Here we look at 15 films with (11-20) faces. Their work function, surface energy, mean nearest-neighbour distance and density of states near the Fermi level were calculated with PBEsol, using the unnamed plane-wave code, and are given in the table.

```
crystal	crystal structure	film	work function (eV)	surface energy (J/m²)	mean nearest-neighbour distance (Å)	DOS within 0.2 eV of the Fermi level (states/eV per atom)
TiW2CN2(11-20)	P-6m2	7.2 Å	4.4	3.58	2.071	0.56
TiV2C2(11-20)	R-3m	7.3 Å	3.7	3.56	1.958	0.67
ZrHfC2(11-20)	P-6m2	6.7 Å	3.6	3.39	2.072	0.60
TaNbN(11-20)	P3m1	4.6 Å	3.6	2.91	2.054	0.75
TaNbN2(11-20)	P-6m2	4.4 Å	4.2	2.82	2.023	0.73
HfVN2(11-20)	P-6m2	7.3 Å	3.9	2.40	2.024	0.66
Zr2AlC(11-20)	P6_3/mmc	4.9 Å	3.5	2.23	2.319	0.84
Zr2S(11-20)	CdI2 type	14.1 Å	3.4	1.81	2.504	0.76
TiAlO3(11-20)	R3c	7.4 Å	3.8	1.54	1.859	0.36
Ni2SbAs(11-20)	P-6m2	9.4 Å	4.8	1.11	2.394	0.62
Y4InAgHg2(11-20)	R-3m	10.3 Å	3.6	1.04	3.080	1.16
PtTeSe(11-20)	P3m1	11.8 Å	5.0	0.96	2.515	0.42
Li4MgHg2Ge(11-20)	R3m	11.4 Å	3.7	0.71	2.704	0.28
BiFeO3(11-20)	R3c	5.5 Å	4.0	0.70	1.927	0.54
Si2GeC(11-20)	R3m	6.8 Å	4.6	0.66	2.053	0.20
```

Knowing the mean nearest-neighbour distance of a crystal in this table does not tell us much about its surface energy. The mean nearest-neighbour distance is almost the same for TiV2C2(11-20) (1.958 Å) and BiFeO3(11-20) (1.927 Å), while the surface energy differs clearly: 3.56 J/m² against 0.70 J/m².